For 9 point defects in crystals that contain nitrogen, the table reports maximum atomic spin moment and gap between filled and empty levels. All entries come from PBE calculations run in CP2K 2026.2. All crystal structures had been relaxed with PBEsol before these calculations.

| crystal | crystal structure | defect | max. spin moment of an atom (μB) | gap between filled and empty levels (eV) |
|---|---|---|---|---|
| Si2GeN4 | Cc | Cr-doped, cell of 28 atoms | 1.89 | 1.0 |
| ScAl2N3 | P3m1 | Sc vacancy, cell of 23 atoms | 0.83 | 0.1 |
| ScAlN2 | Cm | Fe-doped, +1.5% biaxial strain in the (10-10) plane, cell of 36 atoms | 3.83 | 1.3 |
| MgScGaSnN4 | Pm | Si-doped, cell of 32 atoms | 0.70 | 0.5 |
| Si3N4 | P31c | N vacancy (site 4 of 4), cell of 27 atoms | 0.29 | 0.0 |
| Si5GeN8 | Pm | 6.25% C | 0.76 | 0.8 |
| GaAlN2 | P-4m2 | Ga vacancy, cell of 31 atoms | 0.70 | 0.5 |
| AlGaIn2N4 | I-4 | In vacancy (site 1 of 2), cell of 31 atoms | 0.27 | 0.0 |
| Al2Ga2InN5 | Cm | Ga vacancy (site 2 of 2), cell of 29 atoms | 0.75 | 0.4 |

Crystals with a larger maximum atomic spin moment mostly have a larger gap between filled and empty levels as well, though not without exceptions. The Sc vacancy in ScAl2N3 and Si-doped MgScGaSnN4 run against this tendency: the Sc vacancy in ScAl2N3 has the larger maximum atomic spin moment of the two (0.83 μB against 0.70 μB), yet its gap between filled and empty levels is smaller (0.1 eV against 0.5 eV). Splitting the table, the 3 crystals that contain scandium average 1.79 μB in maximum atomic spin moment, while the others average 0.78 μB. Values of maximum atomic spin moment range from 0.27 μB for the In vacancy in AlGaIn2N4 up to 3.83 μB for Fe-doped ScAlN2.